## C-axis Drude plasma energy and density across crystals of space group P-3m1

The table lists the c-axis Drude plasma energy and density of 7 crystals of space group P-3m1, which we calculate with r2SCAN in the unnamed code.

```
crystal	c-axis Drude plasma energy (eV)	density (g/cm³)
Zr2HfC3	3.327	8.53
CaAl2Ga2	3.655	3.47
HfTaC2	5.439	12.84
Zr2NbCN2	5.828	7.33
PtRh	6.136	16.92
CuAuSn2	7.051	10.02
In3Ag2	7.876	8.13
```

The density ranges from 3.47 g/cm³ for CaAl2Ga2 to 16.92 g/cm³ for PtRh. No consistent trend links the c-axis Drude plasma energy to the density among the crystals listed.